Below are the c/a ratio and volume per atom for 9 elemental crystals. All values were calculated with PBEsol using the unnamed plane-wave code.

| crystal | structure | c/a | volume per atom (Å³) |
|---|---|---|---|
| Sc | P6_222 | 2.513 | 23.7 |
| Hf | hcp | 1.583 | 21.6 |
| Ge | P4_32_12 | 1.173 | 20.4 |
| Si | P4_32_12 | 1.192 | 17.8 |
| Pd | P6_3/mmc | 3.298 | 14.6 |
| Zn | hcp | 1.767 | 14.0 |
| Fe | hcp | 1.582 | 9.8 |
| C | graphite | 2.670 | 8.6 |
| Be | hcp | 1.574 | 7.8 |

The c/a ratio ranges from 1.173 for Ge to 3.298 for Pd. The volume per atom and the c/a ratio show no clear relation in this table.